How crystals that contain oxygen compare in volume per atom, formation energy and band gap

None of the numbers below were measured. The volume per atom, formation energy and band gap of these 8 crystals that contain oxygen were calculated with LDA in CP2K.

| crystal | structure | volume per atom (Å³) | formation energy (eV/atom) | band gap (eV) |
|---|---|---|---|---|
| Sc2O3 | R3m | 11.72 | -3.8050 | 2.865 |
| CaTiO3 | R-3 | 11.64 | -3.4636 | 3.724 |
| RbLaSn2O6 | I-42m | 13.07 | -2.2802 | 1.522 |
| MgZn2O3 | Cmc2_1 | 11.61 | -2.0100 | 1.443 |
| Si2N2O | Cmc2_1 | 11.62 | -1.9638 | 5.939 |
| MgCdC2O6 | R-3 | 10.05 | -1.9080 | 3.768 |
| InPO3 | R3m | 11.38 | -1.7739 | 1.031 |
| ZnCu3O4 | P4mm | 11.10 | -0.7265 | 0.000 |

There is a clear tendency here for a higher formation energy to come with a smaller volume per atom. Not every crystal fits. RbLaSn2O6 has a formation energy of -2.2802 eV/atom and Sc2O3 one of -3.8050 eV/atom, so the formation energy of RbLaSn2O6 is higher. Yet the volume per atom of RbLaSn2O6 is larger: 13.07 Å³ against 11.72 Å³. Of all the crystals here, RbLaSn2O6 has the largest volume per atom (13.07 Å³) and MgCdC2O6 the smallest (10.05 Å³).